We report the surface energy, mean nearest-neighbour distance and electron affinity of 9 films that contain zirconium, calculated at the PBEsol level with GPAW.

\begin{tabular}{lrrrrr}
\hline
crystal & crystal structure & film & surface energy (J/m²) & mean nearest-neighbour distance (Å) & electron affinity (eV) \\
\hline
ZrHfO4(001) & P2\_1 & 15.7 Å & 2.61 & 2.0350 & 1.5 \\
ZrPtGe(110) & half-Heusler & 8.7 Å & 2.11 & 2.5754 & 3.9 \\
ZrO2(001) & P4\_2/mnm & 8.1 Å & 1.96 & 1.9977 & 2.2 \\
BaCaZr2O6(100) & Imm2 & 8.8 Å & 1.20 & 2.0996 & 2.4 \\
ZrSiO4(001) & I4\_1/a & 7.8 Å & 1.09 & 1.7415 & 3.3 \\
ZrTiO4(100) & C2 & 7.3 Å & 0.96 & 1.8786 & 4.5 \\
ZrGeO4(100) & I-4m2 & 5.7 Å & 0.84 & 1.8655 & 3.7 \\
Zr4As4C(100) & I4/mmm & 9.3 Å & 0.67 & 2.4477 & 4.2 \\
Zr2HfS6(11-20) & P-3m1 & 9.4 Å & 0.17 & 2.4871 & 5.1 \\
\hline
\end{tabular}

With 5.1 eV, the electron affinity of Zr2HfS6(11-20) is the largest in the set. At the other end, ZrHfO4(001) has 1.5 eV. Crystals with a larger electron affinity tend to have a lower surface energy. An exception is ZrPtGe(110), whose electron affinity of 3.9 eV exceeds that of BaCaZr2O6(100) (2.4 eV), yet whose surface energy (2.11 J/m²) is higher than that of BaCaZr2O6(100) (1.20 J/m²). Crystals that contain oxygen (6 in total) have a mean electron affinity of 2.9 eV, against 4.4 eV for the others.